Crystals of space group P-1 and their calculated lattice parameter b, lattice parameter c and static permittivity

Calculated values of the lattice parameter b, lattice parameter c and static permittivity are reported for 7 crystals of space group P-1. The unnamed code was used throughout, with r2SCAN as the method.

\begin{tabular}{lrrr}
\hline
crystal & b (Å) & c (Å) & static relative permittivity \\
\hline
NbBiO4 & 7.651 & 7.972 & 45.7 \\
NbAsO4 & 7.596 & 8.229 & 19.0 \\
NbAlO4 & 7.496 & 7.904 & 16.0 \\
NaLi3PbO4 & 6.250 & 6.373 & 14.1 \\
Na3Y3Se2S4 & 6.976 & 7.118 & 12.6 \\
CsKTl2O2 & 7.407 & 7.420 & 10.0 \\
KLi3PbO4 & 5.934 & 6.945 & 9.7 \\
\hline
\end{tabular}

In most cases, the lattice parameter b is larger where the static permittivity is higher. Contrary to this tendency, NaLi3PbO4 has a higher static permittivity than CsKTl2O2 (14.1 against 10.0), while its lattice parameter b is smaller (6.250 Å against 7.407 Å).

The lowest static permittivity is obtained for KLi3PbO4, with 9.7, and the highest for NbBiO4, with 45.7. When the crystals are grouped, the 3 that contain niobium show a mean static permittivity of 26.9, while the remainder show 11.6.